## The density and volume per atom of crystals of two elements

Listed below are 15 crystals of two elements together with their density and volume per atom, as calculated in VASP 6.6.1 at the r2SCAN level. The mean atomic mass in the table is not a calculated result. It follows directly from the chemical formula.

| crystal | mean atomic mass (u) | density (g/cm³) | volume per atom (Å³) |
|---|---|---|---|
| AlCu2 (fluorite) | 51.4 | 5.7 | 14.91 |
| SnO (P4/nmm) | 67.4 | 6.3 | 17.81 |
| NbN (rock salt) | 53.5 | 8.3 | 10.73 |
| TaN (wurtzite) | 97.5 | 12.5 | 13.00 |
| GaN (CsCl type) | 41.9 | 7.1 | 9.83 |
| NiO (zinc blende) | 37.3 | 5.7 | 10.92 |
| GaP (Imm2) | 50.3 | 4.1 | 20.28 |
| InAs (rock salt) | 94.9 | 6.8 | 23.00 |
| CdI2 (P-3m1) | 122.1 | 5.2 | 38.64 |
| MoP (WC type) | 63.5 | 7.3 | 14.43 |
| Ta2O5 (Pmmm) | 63.1 | 8.0 | 13.09 |
| GaN (P6_3mc) | 41.9 | 6.1 | 11.43 |
| NbB2 (P6/mmm) | 38.2 | 6.9 | 9.23 |
| VO2 (rutile) | 27.6 | 4.7 | 9.76 |
| Sb2S3 (Pnma) | 67.9 | 4.4 | 25.79 |

The volume per atom ranges from 9.23 Å³ for NbB2 up to 38.64 Å³ for CdI2. The volume per atom and the mean atomic mass tend to rise together: a larger volume per atom mostly goes with a higher mean atomic mass. The trend does not hold for GaP and TaN. Although the volume per atom of GaP is larger (20.28 Å³ against 13.00 Å³), its mean atomic mass of 50.3 u is lower than the 97.5 u of TaN.